Elastic constant C33 and mean nearest-neighbour distance for a set of crystals of space group P-6m2: calculated values

For 17 crystals of space group P-6m2, the elastic constant C33 and mean nearest-neighbour distance were calculated with PET-OMat-S using UPET 0.3.1. The results are collected in the following table.

```
crystal      C33 (GPa)  mean nearest-neighbour distance (Å)
Ni7Si4           284.9                               2.3114
Mg7Cd             59.4                               3.1466
TiNiPd2Ge2       276.9                               2.5743
Ti6GaSb          202.9                               2.8848
CoNi2Cu          334.8                               2.4667
NiCu11           257.0                               2.5347
Al6CuRh          189.5                               2.5126
La2CdP2Te         82.5                               2.7356
Fe2SiGe          283.1                               2.4085
NiIr11           538.2                               2.6959
Al7Ag            109.1                               2.8515
Ti2VCo2Ge        299.0                               2.4833
AlCd3             57.5                               3.0100
Ti4TaN5          700.8                               2.1611
HfV5N6           651.7                               2.0782
ZrMn6Al3As3      279.7                               2.5592
NiCuSn2          132.9                               2.5877
```

There is a general tendency for the mean nearest-neighbour distance to be smaller in crystals with a higher elastic constant C33. The tendency does not hold for NiIr11 and Al6CuRh: with 538.2 GPa the elastic constant C33 of NiIr11 is higher than the 189.5 GPa of Al6CuRh, while the mean nearest-neighbour distance of NiIr11, 2.6959 Å, is larger than that of Al6CuRh, 2.5126 Å.